### Minimum direct gaps of crystals that contain silicon

These are calculated values, not measured ones: minimum direct gaps for 8 crystals that contain silicon, computed with PBE using Elk. Before these calculations, the structures had been relaxed with LDA. The mean atomic mass is given by the composition, so it does not come out of the calculations.

| crystal | mean atomic mass (u) | minimum direct gap (eV) |
|---|---|---|
| SiSn (R-3m) | 73 | 0.54 |
| SiGe (R-3m) | 50 | 1.00 |
| SiC (R-3m) | 20 | 1.80 |
| SiGe (zinc blende) | 50 | 1.91 |
| Hf2SiSnO8 (I-4m2) | 53 | 3.73 |
| SiC (zinc blende) | 20 | 4.56 |
| SiO2 (rutile) | 20 | 5.66 |
| SiO2 (P4_2/mnm) | 20 | 5.67 |

The minimum direct gap and the mean atomic mass tend to move in opposite directions in this table. An exception to this is Hf2SiSnO8 compared with SiC (R-3m). Its minimum direct gap is larger (3.73 eV against 1.80 eV), and still its mean atomic mass (53 u) is higher than that of SiC (R-3m) (20 u). The minimum direct gap ranges from 0.54 eV for SiSn up to 5.67 eV for SiO2 (P4_2/mnm).